For 9 crystals that contain magnesium, we calculated the band gaps with evGW0@r2SCAN, using VASP. The results are collected in the following table. The structures used here come from an earlier relaxation with HSE06. The column with the mean atomic mass needs no calculation, since the formula alone determines it.

```
crystal	structure	band gap (eV)	mean atomic mass (u)
Mg3ZnC4N8	R-3m	5.130	18.65
Mg2C	antifluorite	1.380	20.21
MgZn3C4N8	R-3m	4.269	23.78
MgSiP2	I-42d	2.186	28.58
MgP4	P2_1/c	1.365	29.64
Mg2AsP7	P1	1.218	34.04
MgAs2P2	P2_1/c	0.855	47.22
MgAs3P	Pc	0.795	56.01
MgAs4	P2_1/c	0.750	64.80
```

Looking at the band gap column, the values range from 0.750 eV for MgAs4 up to 5.130 eV for Mg3ZnC4N8. Crystals with a higher mean atomic mass mostly have a smaller band gap. MgZn3C4N8 and Mg2C go against this tendency. With a mean atomic mass of 23.78 u, MgZn3C4N8 is above Mg2C (20.21 u), while the band gap of MgZn3C4N8, 4.269 eV, is larger than that of Mg2C, 1.380 eV.